### Calculated distance to the site's neighbours and change in volume per atom for antimony-doped crystals

The table below lists distance to the site's neighbours and change in volume per atom for 16 antimony-doped crystals, all calculated with MACE-MPA-0+D3(BJ) in MACE 0.3.16.

```
crystal,crystal structure,defect,mean distance to neighbours (Å),change in volume (%)
ZrHfSeS3,P3m1,"Sb-doped, cell of 36 atoms",2.93,0.1
WMo3Se2S6,P3m1,"Sb-doped, cell of 36 atoms",2.77,0.4
Mo2TeSe2S,P3m1,"Sb-doped, cell of 36 atoms",2.77,-0.6
W3MoTe2Se6,Pmm2,"Sb-doped, cell of 24 atoms",2.75,-0.9
Cu2ZnSnSe4,I-4,"Sb-doped, cell of 32 atoms",2.70,0.8
ZrPtSi,half-Heusler,"Sb-doped, cell of 24 atoms",2.69,1.7
Ga2Se3,I4_1md,"Sb-doped, cell of 40 atoms",2.68,0.9
GaInSeS,R3m,"Sb-doped, cell of 28 atoms",2.63,0.3
Ga4Te3Se,P-3m1,"Sb-doped, cell of 48 atoms",2.61,0.1
Al8Se7S,Pm,"Sb-doped, cell of 32 atoms",2.61,1.1
HfTiPb2O6,I4mm,"Sb-doped, cell of 40 atoms",2.61,0.0
TiSnS4,P-3m1,"Sb-doped, cell of 24 atoms",2.60,3.2
Mg2GeSnO6,R3,"Sb-doped, cell of 40 atoms",2.30,3.7
HfSi2SnO8,I-4m2,"Sb-doped, cell of 48 atoms",2.22,0.8
Ba2MgWO6,Fm-3m,"Sb-doped, cell of 40 atoms",2.22,4.5
SiGeSnN4,Pm,"Sb-doped, cell of 28 atoms",2.04,6.2
```

The largest distance to the site's neighbours in the table belongs to Sb-doped ZrHfSeS3 at 2.93 Å, and the smallest to Sb-doped SiGeSnN4 at 2.04 Å. Crystals with a larger distance to the site's neighbours mostly have a smaller change in volume per atom, though not in every case.

Compare Sb-doped Cu2ZnSnSe4 with Sb-doped HfTiPb2O6: Sb-doped Cu2ZnSnSe4 has the larger distance to the site's neighbours, 2.70 Å against 2.61 Å, while its change in volume per atom of 0.8 % is larger than the 0.0 % of Sb-doped HfTiPb2O6. Sb-doped ZrPtSi and Sb-doped Ga4Te3Se break the pattern as well. The distance to the site's neighbours of Sb-doped ZrPtSi is larger, at 2.69 Å compared with 2.61 Å, but its change in volume per atom (1.7 %) is larger than that of Sb-doped Ga4Te3Se (0.1 %). With distance to the site's neighbours values of 2.63 Å and 2.60 Å, Sb-doped GaInSeS and Sb-doped TiSnS4 are nearly matched, whereas their change in volume per atom comes out at 0.3 % and 3.2 %. Mean distance to the site's neighbours: 2.72 Å for the 9 crystals that contain selenium, 2.38 Å for all the others.